This table presents the maximum zone-centre phonon frequency without LO shift, elastic constant C33 and Young's modulus of 13 crystals of space group R-3m. The values were computed with PET-MAD-S 1.6 using UPET 0.3.1.

```
crystal    max. phonon at Γ, no LO shift (cm⁻¹)  C33 (GPa)  Young's modulus (GPa)
Zr4VC5                                      680      423.1                 383.88
Zr5C2N3                                     564      385.6                 371.02
Y2Al5N7                                     768      530.7                 347.25
Ta4NbC5                                     610      358.0                 344.28
Ta3NbC4                                     622      354.7                 341.13
ZrHf3N4                                     517      343.3                 327.38
Mo2SiC                                      605      442.0                 192.85
Sc2GeTe                                     250      121.2                 115.42
Ni3Sn2P2                                    404      173.6                  95.30
Ni3Sn2Te2                                   281       77.2                  68.37
CaGa2Sb2                                    255       61.4                  64.64
GaInSb2                                     117       69.0                  60.11
K4BrCl3                                     195       27.6                  27.27
```

The extremes of the maximum zone-centre phonon frequency without LO shift in this set are Y2Al5N7, at 768 cm⁻¹, and GaInSb2, at 117 cm⁻¹, the former being the highest and the latter the lowest. As a rule, those crystals whose maximum zone-centre phonon frequency without LO shift is higher also have an elastic constant C33 that is higher.

Not every pair follows the trend. Ta3NbC4, whose maximum zone-centre phonon frequency without LO shift is higher than that of Zr5C2N3 (622 cm⁻¹ versus 564 cm⁻¹), has an elastic constant C33 of 354.7 GPa, which is lower than the 385.6 GPa found for Zr5C2N3. A mean maximum zone-centre phonon frequency without LO shift of 616 cm⁻¹ is found for the 5 entries that contain carbon, against 348 cm⁻¹ for the rest of the table.